Work function and maximum atomic spin moment for a set of films with (001) faces

What follows is a table of 10 films with (001) faces with their work function and maximum atomic spin moment, each value calculated with PBEsol in VASP.

```
crystal          crystal structure                     film  work function (eV)  max. spin moment of an atom (μB)
GdN(001)                 rock salt                   14.8 Å               2.847                              6.81
EuO(001)                 rock salt                    9.9 Å               2.229                              6.58
MnS(001)                 rock salt                   14.9 Å               4.129                              4.00
Fe(001)                        bcc                    4.3 Å               3.920                              2.89
MnFe2Ni3(001)                 P2/m                   18.2 Å               5.005                              2.83
MnFeCo(001)                      –  12 Å, Mn at the surface               4.814                              2.48
Co2Pd(001)                       –  12 Å, Co at the surface               4.344                              1.97
AlInCo4Cu2(001)                  –   8 Å, In at the surface               4.393                              1.45
HfVO4(001)                  P2_1/c                   15.3 Å               4.265                              1.32
Ni(001)                          –  10 Å, Ni at the surface               5.054                              0.72
```

The maximum atomic spin moment and the work function broadly run against each other here, so that a larger maximum atomic spin moment usually comes with a smaller work function. Not every pair fits, though. MnFe2Ni3(001) has a maximum atomic spin moment of 2.83 μB and HfVO4(001) one of 1.32 μB, so MnFe2Ni3(001) is the one with the larger maximum atomic spin moment, and still its work function of 5.005 eV is larger than the 4.265 eV of HfVO4(001). The largest maximum atomic spin moment belongs to GdN(001) and the smallest maximum atomic spin moment belongs to Ni(001), with values of 6.81 μB and 0.72 μB.